Density of states near the Fermi level, density and mean nearest-neighbour distance for a set of crystals that contain zirconium

vdW-DF-C09 calculations performed in SIESTA provide the density of states near the Fermi level, density and mean nearest-neighbour distance of the 15 crystals that contain zirconium collected here. Of the quantities in the table, the mean atomic mass alone is fixed by the formula and is not a calculated result.

```
crystal	mean atomic mass (u)	DOS within 0.2 eV of the Fermi level (states/eV per atom)	density (g/cm³)	mean nearest-neighbour distance (Å)
YZrHf2 (P-6m2)	134.28	0.91	9.48	3.1315
ZrRh (CsCl type)	97.07	0.93	9.30	2.8234
ZrTiSi2 (Pmn2_1)	48.82	0.29	5.03	2.5373
ZrTe2 (R-3m)	115.47	0.32	6.43	2.8967
KLaZrNbO6 (F-43m)	45.81	0.25	5.64	2.1810
ZrTiSe4 (P2/m)	75.83	0.21	5.50	2.5941
ZrMoTe8 (P422)	120.80	0.31	6.78	2.8819
Zr5C2N3 (R-3m)	52.22	0.25	7.06	2.2955
ZrHfSi2 (P4/mmm)	81.47	0.24	7.11	2.6697
ZrHfN2 (Pmmn)	74.43	0.23	10.55	2.2603
ZrAl (P4/mmm)	59.10	0.75	5.17	2.9826
ZrAg5Sn2 (Pmm2)	108.50	0.44	9.46	2.9317
ZrN (NiAs type)	52.62	0.27	7.33	2.2858
ZrMo2 (cubic Laves)	94.37	0.55	8.75	2.8214
ZrTiGe2 (Cmmm)	71.09	0.45	6.79	2.6492
```

No crystal in the table exceeds the mean nearest-neighbour distance of YZrHf2 (3.1315 Å), and none falls below that of KLaZrNbO6 (2.1810 Å). A larger mean nearest-neighbour distance is, for most entries, accompanied by a higher mean atomic mass.

One exception concerns ZrAl and ZrMo2. The mean nearest-neighbour distance is larger for ZrAl (2.9826 Å) than for ZrMo2 (2.8214 Å), whereas the mean atomic mass is lower for ZrAl (59.10 u) than for ZrMo2 (94.37 u). Likewise, ZrTiSi2 combines a larger mean nearest-neighbour distance than ZrHfN2 (2.5373 Å versus 2.2603 Å) with a lower mean atomic mass (48.82 u versus 74.43 u).